**Crystals of space group Cm: density, volume per atom and formation energy**

We calculated the density, volume per atom and formation energy of 16 crystals of space group Cm with PBEsol, using VASP 6.6.1, and list them in the table. The column with the mean atomic mass comes from the formula of each crystal, not from the calculations.

| crystal | mean atomic mass (u) | density (g/cm³) | volume per atom (Å³) | formation energy (eV/atom) |
|---|---|---|---|---|
| TaAl7CuW2 | 73 | 8.131 | 14.9 | -0.13 |
| ZrSn2Pb3O9 | 73 | 8.621 | 14.1 | -1.86 |
| Ta3Al3C5 | 62 | 9.216 | 11.2 | -0.14 |
| Y3ScGaInN6 | 48 | 6.341 | 12.7 | -1.24 |
| Si3GeO8 | 24 | 4.327 | 9.1 | -2.48 |
| Ta3VSe10 | 99 | 5.835 | 28.1 | -0.27 |
| Mg3Zn3Se5S | 58 | 4.073 | 23.6 | -0.94 |
| Li4Sb3Br3 | 63 | 3.785 | 27.8 | -0.84 |
| MgZn3S4 | 44 | 3.607 | 20.1 | -0.95 |
| Co4Ni2PtIrSi8 | 60 | 8.128 | 12.3 | -0.66 |
| HfTi3ZnAu | 97 | 9.544 | 16.9 | -0.27 |
| Cd5HgTe3Se3 | 115 | 6.114 | 31.3 | -0.40 |
| Ge3Sn2Te3Se2 | 100 | 6.212 | 26.6 | -0.20 |
| MgZnCd4O6 | 53 | 6.015 | 14.6 | -1.38 |
| TiNb3C2 | 58 | 7.195 | 13.5 | -0.60 |
| Ga2InSb3 | 103 | 5.609 | 30.6 | -0.09 |

The volume per atom ranges from 9.1 Å³ for Si3GeO8 up to 31.3 Å³ for Cd5HgTe3Se3. On the whole, the mean atomic mass is higher where the volume per atom is larger, although the rule is not strict. MgZn3S4 and Ta3Al3C5 provide a counterexample. The volume per atom of MgZn3S4 is larger (20.1 Å³ against 11.2 Å³), but the mean atomic mass of MgZn3S4 is lower (44 u against 62 u). Among the crystals, 4 contain selenium. Their volume per atom averages 27.4 Å³, while that of the others averages 16.5 Å³.